Calculated defect formation energy, maximum shift of a host atom and outward shift of the neighbours are given for 7 copper vacancies in crystals that contain copper. The calculations used PET-OMAD-S and were run in UPET.

```
crystal    crystal structure                                                                 defect  defect formation energy (eV)  max. shift of a host atom (Å)  mean outward shift of neighbours (Å)
Cu2Sb                 P4/nmm                             Cu vacancy (9-fold site), cell of 23 atoms                           0.2                           0.08                                 -0.04
Cu7Ir                 P4/mmm                             Cu vacancy (site 1 of 4), cell of 31 atoms                           1.4                           0.08                                 -0.03
Cu                       fcc                                           Cu vacancy, cell of 26 atoms                           1.2                           0.02                                 -0.02
AlCu                  P4/mmm  Cu vacancy, +1.5% biaxial strain in the (001) plane, cell of 31 atoms                           0.4                           0.11                                 -0.04
AlInCu2O4               P2/m                             Cu vacancy (site 2 of 2), cell of 31 atoms                           1.1                           0.10                                  0.09
Al3Cu                 P4/mmm                                           Cu vacancy, cell of 31 atoms                           0.7                           0.10                                 -0.03
Al2CuIr                 Pmmm    Cu vacancy, −3% biaxial strain in the (100) plane, cell of 31 atoms                           0.4                           0.06                                 -0.03
```

A larger outward shift of the neighbours mostly goes with a higher defect formation energy in this set. The Cu vacancy in AlInCu2O4 and the Cu vacancy in Cu7Ir do not follow this tendency. The Cu vacancy in AlInCu2O4 has the larger outward shift of the neighbours (0.09 Å against -0.03 Å), but its defect formation energy (1.1 eV) is lower than that of the Cu vacancy in Cu7Ir (1.4 eV). At the upper end of the defect formation energy range is the Cu vacancy in Cu7Ir with 1.4 eV. At the lower end is the Cu vacancy in Cu2Sb with 0.2 eV.

Only neutral defects are considered. Atoms are exchanged with the pure elements.